# Effective electron mass and volume per atom for a set of crystals of space group Pmc2_1

This table gives calculated values of the effective electron mass and volume per atom for 8 crystals of space group Pmc2_1. All values come from PBEsol calculations run in the unnamed plane-wave code.

```
crystal,electron mass (mₑ),volume per atom (Å³)
ZnCdSnO4,0.159,11.872
AlCdNO,0.208,12.705
AlInP2,0.302,22.733
CaAlNO,0.352,13.234
Cs2Sn2Br5Cl,0.715,35.115
ScBN2,0.909,9.486
SrSc2HfO6,1.317,11.973
HfWO5,1.745,17.097
```

Of all crystals in the table, Cs2Sn2Br5Cl has the largest volume per atom (35.115 Å³), and ScBN2 has the smallest volume per atom (9.486 Å³). The volume per atom and the effective electron mass vary here without any evident relation to each other. On average, the volume per atom is 13.376 Å³ for the 5 crystals that contain oxygen. For the remaining crystals it is 22.445 Å³. The volume per atom is practically the same for ZnCdSnO4 (11.872 Å³) and for SrSc2HfO6 (11.973 Å³). Even so, the effective electron mass of ZnCdSnO4 is 0.159 mₑ and that of SrSc2HfO6 is 1.317 mₑ.